The table lists minimum direct gap, shear modulus and elastic constant C44 for 21 crystals of three elements. All values are calculated with vdW-DF-cx in SIESTA 5.4.2.

\begin{tabular}{lrrr}
\hline
crystal & minimum direct gap (eV) & shear modulus (GPa) & C44 (GPa) \\
\hline
CaSiF6 (Fm-3m) & 7.417 & 25.7 & 8.95 \\
K5ICl4 (R-3m) & 3.825 & 9.0 & 14.35 \\
InB3N4 (P-43m) & 3.390 & 150.1 & 164.21 \\
CaAl2S4 (spinel) & 2.624 & 12.8 & 31.44 \\
Sc2AlN3 (I-4m2) & 2.371 & 52.7 & 70.64 \\
CuScO2 (R-3m) & 2.344 & 45.7 & 18.01 \\
HfPtSi (half-Heusler) & 2.113 & 70.3 & 85.47 \\
Cd2I3Cl (R-3m) & 1.897 & 9.5 & 5.86 \\
KPbCl3 (cubic perovskite) & 1.880 & 9.2 & 2.89 \\
GeSnO2 (P4mm) & 1.741 & 22.6 & 25.01 \\
GePbO2 (P4mm) & 1.552 & 21.7 & 27.65 \\
HfNiSi (half-Heusler) & 1.143 & 92.4 & 92.70 \\
CsSnCl3 (cubic perovskite) & 0.874 & 11.4 & 6.06 \\
ScPdAs (half-Heusler) & 0.713 & 39.2 & 55.15 \\
AgGaS2 (P-4m2) & 0.667 & 17.1 & 18.21 \\
CsSnBr3 (cubic perovskite) & 0.516 & 10.0 & 5.10 \\
CsSnI3 (cubic perovskite) & 0.302 & 9.0 & 4.68 \\
Mg2PCl (R3m) & 0.294 & 9.9 & 8.65 \\
GaInTe2 (P-6m2) & 0.288 & 16.6 & 11.99 \\
AlGa2Sb3 (I-4m2) & 0.268 & 29.2 & 36.81 \\
Zn2IN (P3m1) & 0.266 & 20.0 & 5.57 \\
\hline
\end{tabular}

Crystals with a higher elastic constant C44 mostly have a higher shear modulus. An exception is K5ICl4: its elastic constant C44 is higher than that of Zn2IN (14.35 GPa against 5.57 GPa), yet its shear modulus is lower (9.0 GPa against 20.0 GPa).